## A survey of volume per atom and Debye temperature in crystals that contain tungsten

The 12 crystals that contain tungsten in the table below are compared by their volume per atom and Debye temperature. Every entry is a calculated value, obtained with MACE-MPA-0 as implemented in MACE.

| crystal | structure | volume per atom (Å³) | elastic Debye temperature (K) |
|---|---|---|---|
| YTaWMo3 | R3m | 18.4 | 284.1 |
| TaW3 | P4_2/mmc | 16.8 | 281.6 |
| NbW2Mo3 | Amm2 | 16.2 | 405.8 |
| TaRu2W | Pmmm | 15.6 | 299.9 |
| RuW3Mo2 | Amm2 | 15.5 | 339.5 |
| NbAl6W | Cmmm | 14.9 | 543.2 |
| PtIrRuW | Pmm2 | 14.8 | 386.3 |
| NbWSi4 | Cmmm | 13.9 | 630.9 |
| TiWSi4 | P4/nmm | 13.6 | 585.7 |
| Nb3Ni4WSi4 | Pm | 13.3 | 483.7 |
| WPO5 | P4/nmm | 12.1 | 435.8 |
| WSiC2 | P-4m2 | 11.6 | 423.9 |

Broadly speaking, Debye temperature and volume per atom move in opposite directions in this table. One departure from the rule concerns NbWSi4 and WSiC2. Although NbWSi4 has the higher Debye temperature (630.9 K, compared with 423.9 K), its volume per atom of 13.9 Å³ is larger than the 11.6 Å³ of WSiC2.